## Table of surface energy and band gap for films with (001) faces that contain oxygen

Listed here are 12 films with (001) faces that contain oxygen with their surface energy and band gap, calculated at the LDA level using CP2K 2026.2.

```
crystal,crystal structure,film,surface energy (J/m²),band gap (eV)
SnSO(001),P2_13,8.6 Å,0.8,0.6
MgO(001),rock salt,6.2 Å,1.2,3.8
CaMoO4(001),I4_1/a,8.3 Å,0.7,3.3
CdO(001),rock salt,9.4 Å,0.9,0.0
ZrSO(001),P2_13,11.3 Å,1.8,1.8
Al2Ge2O7(001),C2/c,9.1 Å,1.4,3.7
ZrTiO4(001),P2/c,10.3 Å,1.3,2.2
NaSbO2(001),C2/c,8.7 Å,0.6,1.6
GeO2(001),rutile,4.3 Å,2.7,0.7
SiGeO4(001),P2_1/c,9.3 Å,2.2,2.6
VO2(001),rutile,5.6 Å,1.6,0.0
TiO2(001),I4_1/amd,12.1 Å,1.4,1.3
```

Sorting the crystals by band gap does not bring their surface energies into any recognizable pattern. Among these crystals, the surface energy reaches its maximum of 2.7 J/m² for GeO2(001) and its minimum of 0.6 J/m² for NaSbO2(001).